### Crystals of space group Pm that contain phosphorus: computed volume per atom, Young's modulus and bulk modulus

We calculated the volume per atom, Young's modulus and bulk modulus of 10 crystals of space group Pm that contain phosphorus. The method was PET-OMAD-S, and the program was UPET. The results are in the table.

```
crystal       volume per atom (Å³)  Young's modulus (GPa)  bulk modulus (GPa)
Cd3Pd3P2                     17.27                  65.18                 103
In4As3P                      27.51                  66.60                  56
Al2In2SbAsP2                 25.49                  74.47                  61
Al2In4SbP5                   24.86                  76.86                  64
Al10Sb5As2P3                 24.95                  82.21                  62
Al8As7P                      22.57                  94.07                  69
Al3InP4                      21.60                  97.08                  77
In4B2AsP5                    20.29                 106.22                  81
TaNbSbPS2                    18.65                 129.39                  90
TaNb3BiAsP2                  17.66                 195.08                 161
```

The largest volume per atom belonged to In4As3P. It came to 27.51 Å³. The smallest belonged to Cd3Pd3P2, at 17.27 Å³. We saw a tendency in the table. Where the bulk modulus was higher, the volume per atom was mostly smaller. An exception appeared with TaNb3BiAsP2. Its bulk modulus of 161 GPa exceeded the 103 GPa of Cd3Pd3P2. Its volume per atom of 17.66 Å³ was nonetheless larger than that of Cd3Pd3P2, which was 17.27 Å³. Among the crystals that contain indium, 5 in all, the volume per atom averaged 23.95 Å³. The remaining crystals averaged 20.22 Å³.